For 12 crystals of space group P3m1, shear modulus and elastic constant C44 were calculated with PBE+D3(BJ) using the unnamed code. The results are given below. Whether each of these crystals can actually be made is not determined by such calculations. Some are known only on paper.

| crystal | shear modulus (GPa) | C44 (GPa) |
|---|---|---|
| Al3Ga5Se8 | 18.96 | 9.3 |
| In4TeSe2S | 14.58 | 10.3 |
| CeSO | 23.35 | 10.3 |
| Sn2Se3S | 20.40 | 10.9 |
| TiSn3Se4S4 | 22.32 | 11.0 |
| ScInCS | 21.12 | 11.1 |
| Ga2Tl2TeSe3 | 16.00 | 12.6 |
| Nb2Mo2TeSe7 | 30.00 | 12.6 |
| ZrNb2SnS8 | 30.64 | 15.6 |
| Re2TeSe2S | 26.86 | 18.7 |
| Ti2SeS3 | 33.02 | 20.3 |
| Sb2TeSe | 28.07 | 40.0 |

Crystals with a higher shear modulus mostly have a higher elastic constant C44 as well. CeSO and Ga2Tl2TeSe3 deviate from this tendency. CeSO has the higher shear modulus of the two (23.35 GPa against 16.00 GPa), yet its elastic constant C44 is lower than that of Ga2Tl2TeSe3 (10.3 GPa against 12.6 GPa).